The table lists the volume per atom and density of 7 crystals of the CsCl type that contain molybdenum, calculated with PET-OMat-S in UPET. Mean atomic masses are given for reference and follow from the formulae.

| crystal | volume per atom (Å³) | density (g/cm³) | mean atomic mass (u) |
|---|---|---|---|
| TiMo | 15.8 | 7.6 | 71.91 |
| ZrMo | 18.6 | 8.3 | 93.59 |
| RuMo | 15.1 | 10.9 | 98.51 |
| AgMo | 16.6 | 10.2 | 101.91 |
| InMo | 18.2 | 9.6 | 105.38 |
| HfMo | 18.3 | 12.5 | 137.22 |
| PtMo | 16.0 | 15.1 | 145.52 |

The largest volume per atom belongs to ZrMo and the smallest volume per atom to RuMo. The mean atomic mass does not follow the volume per atom in any clear way here. InMo (18.2 Å³) and HfMo (18.3 Å³) differ little in volume per atom. Their mean atomic mass, however, is 105.38 u and 137.22 u respectively.